## Table of computed substitution energy and density of states near the Fermi level for point defects in crystals that contain tantalum

The table below lists the substitution energy and density of states near the Fermi level of 15 point defects in crystals that contain tantalum. All values were calculated with PBE in VASP.

| crystal | crystal structure | defect | substitution energy (eV) | DOS within 0.4 eV of the Fermi level (states/eV per atom) |
|---|---|---|---|---|
| TaMoN2 | P-3m1 | Sn-doped, cell of 32 atoms | 4.297 | 0.4 |
| TaWSe4 | – | Sb-doped, sheet, cell of 36 atoms | 3.304 | 0.3 |
| Ta5AuS | F-43m | Te-doped, cell of 28 atoms | 3.041 | 0.6 |
| Ta2PdSe3S3 | – | P-doped, sheet, cell of 27 atoms | 1.216 | 0.2 |
| TiTaAl2 | P2/m | Cd-doped, cell of 36 atoms | 0.928 | 0.9 |
| TiTaSi4 | F222 | V-doped, cell of 36 atoms | 0.650 | 0.3 |
| TiTaAl4 | Amm2 | Ge-doped, cell of 36 atoms | 0.493 | 0.5 |
| TaSi3C4 | P3m1 | Nb-doped, cell of 32 atoms | 0.105 | 0.2 |
| Ta | bcc | Nb-doped, cell of 32 atoms | -0.022 | 1.3 |
| TiTaNi4 | F-43m | Zr-doped, cell of 24 atoms | -0.079 | 1.3 |
| TaCo2 | cubic Laves | Pt-doped, cell of 24 atoms | -0.228 | 1.4 |
| Ta4C3 | R3m | N-doped, cell of 28 atoms | -0.621 | 0.3 |
| TaC | rock salt | N-doped, cell of 32 atoms | -0.780 | 0.3 |
| Ta3AlC2 | P6_3/mmc | O-doped, cell of 48 atoms | -0.964 | 0.2 |
| TaW2Mo2N5 | P-6m2 | Nb-doped, cell of 40 atoms | -2.350 | 0.5 |

Among the crystals in the table, Sn-doped TaMoN2 has the highest substitution energy, at 4.297 eV, and Nb-doped TaW2Mo2N5 has the lowest substitution energy, at -2.350 eV. No evident connection between the density of states near the Fermi level and the substitution energy can be discerned in these data. On average, the substitution energy is -0.565 eV for the 4 crystals that contain carbon and 1.023 eV for the others. The defect energies apply to neutral defects and are referenced to atoms exchanged with the pure elements.